**Table of band gap and net spin moment per atom for crystals that contain manganese**

Calculations with r2SCAN in VASP 6.6.1 give the band gap and net spin moment per atom for each of the 8 crystals that contain manganese in the table. All crystal structures had first been relaxed with PBEsol, and the calculations start from these.

\begin{tabular}{lrr}
\hline
crystal & band gap (eV) & net moment per atom (μB) \\
\hline
MnSeO4 (Cmcm) & 0.7 & 0.8 \\
Li2MnF6 (P-31c) & 3.4 & 0.3 \\
Ba2TiMnO6 (Fm-3m) & 1.4 & 0.3 \\
VMnS2O2 (Pm) & 0.0 & 0.7 \\
MnFe2Ni2Pt3 (Cmmm) & 0.0 & 1.6 \\
CaMn4ZnSe8 (F-43m) & 0.0 & 1.1 \\
LuScMn2O6 (P-3m1) & 0.0 & 0.8 \\
MnAl2O4 (spinel) & 3.2 & 0.0 \\
\hline
\end{tabular}

Crystals with a larger band gap tend to have a smaller net spin moment per atom, though not without exception. An exception can be seen in MnSeO4 and VMnS2O2. With a band gap of 0.7 eV against 0.0 eV, MnSeO4 has the larger band gap, and still its net spin moment per atom is larger: 0.8 μB against 0.7 μB for VMnS2O2.